This section reports calculated mean nearest-neighbour distance and band gap for 8 crystals of space group P-4m2 that contain tellurium. All values were obtained with r2SCAN as implemented in VASP.

```
crystal      mean nearest-neighbour distance (Å)  band gap (eV)
MgCu2Te2                                   2.687            0.2
Ga3CuAs2Te2                                2.501            0.3
Th2SbPTe2                                  3.153            0.0
LiIn3P2Te2                                 2.633            1.1
Th2AsPTe2                                  3.082            0.0
AlCuTe2                                    2.591            1.1
Mg2TeSe                                    2.647            2.5
Th2BiPTe2                                  3.181            0.0
```

A larger band gap mostly goes together with a smaller mean nearest-neighbour distance in this table. Not every pair follows the trend, however. Mg2TeSe has a larger band gap than Ga3CuAs2Te2, with 2.5 eV compared with 0.3 eV, but its mean nearest-neighbour distance of 2.647 Å is larger than the 2.501 Å of Ga3CuAs2Te2. Among the crystals in the table, 3 contain thorium. Their mean band gap is 0.0 eV, while that of the rest is 1.0 eV.

The calculations give no indication of whether each of these crystals can be produced. Some of them have so far been described only in theory.